## Table of distance to the site's neighbours, maximum gap near the Fermi level, maximum atomic spin moment and change in volume per atom for point defects in crystals that contain lanthanum

The following distance to the site's neighbours, maximum gap near the Fermi level, maximum atomic spin moment and change in volume per atom of 11 point defects in crystals that contain lanthanum were calculated with VASP 6.6.1 at the r2SCAN level.

| crystal | crystal structure | defect | mean distance to neighbours (Å) | max. gap near the Fermi level (eV) | max. spin moment of an atom (μB) | change in volume (%) |
|---|---|---|---|---|---|---|
| LaBr3 | P6_3/m | Se-doped, cell of 24 atoms | 3.10 | 2.1 | 0.487 | 0.4 |
| La3ScO6 | Amm2 | 8.33% F | 2.71 | 3.7 | 0.161 | 1.2 |
| KLaO2 | R-3m | Ba-doped, cell of 28 atoms | 2.64 | 4.2 | 0.115 | 1.6 |
| LaY2AlO6 | R3 | Sr-doped, cell of 30 atoms | 2.50 | 4.5 | 0.134 | 0.7 |
| LaY2Sc3O9 | Cm | Ca-doped, cell of 30 atoms | 2.46 | 3.6 | 0.519 | 0.9 |
| LaYAl2O6 | R32 | Zr-doped, cell of 40 atoms | 2.21 | 4.2 | 0.683 | -0.2 |
| LaFe2BiO6 | R3 | Ni-doped, cell of 30 atoms | 2.02 | 1.3 | 3.956 | -1.0 |
| CaLa2RuO6 | R-3 | Ga-doped, cell of 40 atoms | 2.01 | 1.7 | 1.723 | -0.2 |
| LaCrO3 | R-3c | Co-doped, cell of 40 atoms | 2.00 | 1.2 | 2.946 | 0.0 |
| LaTaO4 | P2_1/c | W-doped, cell of 24 atoms | 1.98 | 2.8 | 0.675 | -0.3 |
| LaAlO3 | Cmcm | Zn-doped, cell of 30 atoms | 1.91 | 4.3 | 0.202 | 0.4 |

A larger change in volume per atom generally goes with a smaller maximum atomic spin moment across these crystals. Co-doped LaCrO3 and W-doped LaTaO4 go against this tendency: Co-doped LaCrO3 has the larger change in volume per atom (0.0 % against -0.3 %), yet its maximum atomic spin moment is larger (2.946 μB against 0.675 μB).